**Calculated maximum gap near the Fermi level and maximum atomic spin moment for point defects in crystals that contain tin**

This table holds maximum gap near the Fermi level and maximum atomic spin moment for 15 point defects in crystals that contain tin. The values come from r2SCAN calculations run in the unnamed code. These calculations start from structures that had already been relaxed with PBEsol.

| crystal | crystal structure | defect | max. gap near the Fermi level (eV) | max. spin moment of an atom (μB) |
|---|---|---|---|---|
| Sn3N4 | P31c | Sn vacancy (site 1 of 2), cell of 27 atoms | 0.44 | 0.74 |
| Ti2SnO6 | C2 | Sb-doped, cell of 36 atoms | 2.57 | 0.16 |
| Al4SnO8 | C2/m | Al vacancy (4-fold site), cell of 25 atoms | 3.40 | 0.57 |
| SnSiO4 | P2 | Sn vacancy (site 1 of 2), cell of 35 atoms | 2.44 | 0.32 |
| MgScGaSnN4 | Pm | Si-doped, +3.6% biaxial strain in the (100) plane, cell of 32 atoms | 0.59 | 0.23 |
| BaSnO3 | cubic perovskite | Sn vacancy, cell of 34 atoms | 2.61 | 0.42 |
| SnO2 | P4_2/mnm | Sn vacancy, cell of 23 atoms | 0.90 | 0.57 |
| HfSnO4 | P-42_1m | Sn vacancy, cell of 47 atoms | 3.13 | 0.49 |
| Ge3Sn3N8 | C2 | N vacancy (site 3 of 4), cell of 27 atoms | 0.48 | 0.09 |
| Si4SnC5 | Cm | C vacancy (site 3 of 5), cell of 29 atoms | 0.81 | 0.09 |
| CuSnF6 | P-1 | Pb-doped, cell of 32 atoms | 1.58 | 0.84 |
| Ge5SnN8 | Pm | Ge vacancy (site 1 of 5), cell of 27 atoms | 0.50 | 0.73 |
| SiGeSnN4 | Pm | 6.25% C | 1.44 | 0.46 |
| Al2Cd3SnO8 | Cm | Al vacancy (site 2 of 2), cell of 27 atoms | 0.95 | 0.54 |
| Si2SnO6 | C2 | V-doped, cell of 36 atoms | 2.90 | 0.73 |

- The largest maximum gap near the Fermi level in the table belongs to the Al vacancy in Al4SnO8, at 3.40 eV. At the other end is the Sn vacancy in Sn3N4, with 0.44 eV.
- For these crystals, the maximum atomic spin moment and the maximum gap near the Fermi level show no evident connection.
- For the Sn vacancy in Sn3N4 and V-doped Si2SnO6 the maximum atomic spin moment is almost the same, 0.74 μB and 0.73 μB, but the maximum gaps near the Fermi level differ clearly, at 0.44 eV and 2.90 eV.